**Calculated bulk modulus, elastic constant C11 and Young's modulus for crystals that contain ruthenium**

Using UPET and PET-MAD-S 1.6, the bulk modulus, elastic constant C11 and Young's modulus were calculated for 9 crystals that contain ruthenium. The results are tabulated below.

| crystal | structure | bulk modulus (GPa) | C11 (GPa) | Young's modulus (GPa) |
|---|---|---|---|---|
| GaRu | CsCl type | 186.88 | 278.1 | 202.9 |
| Ru11W | R32 | 261.49 | 447.3 | 356.0 |
| TaRu3 | Cu3Au type | 237.11 | 280.5 | 217.5 |
| Nb2Ru | I4/mmm | 178.08 | 280.1 | 191.1 |
| TiAlRu2 | Heusler | 191.01 | 329.1 | 250.0 |
| TiTaAlRu | P4mm | 149.87 | 274.9 | 159.9 |
| TiCuRu2 | P4/mmm | 191.39 | 249.8 | 154.5 |
| TiRuGe | P4/nmm | 150.57 | 229.8 | 194.2 |
| NbAlRu2 | P4/mmm | 206.91 | 387.5 | 285.2 |

Crystals with a higher Young's modulus tend to have a higher elastic constant C11 as well, although the trend is not without exceptions. One departure concerns TiRuGe and TiTaAlRu. The Young's modulus is 194.2 GPa for TiRuGe and 159.9 GPa for TiTaAlRu, while the elastic constant C11 is 229.8 GPa and 274.9 GPa respectively, so the elastic constant C11 of TiRuGe is lower despite the higher Young's modulus. The elastic constant C11 is highest for Ru11W and lowest for TiRuGe, with values of 447.3 GPa and 229.8 GPa respectively.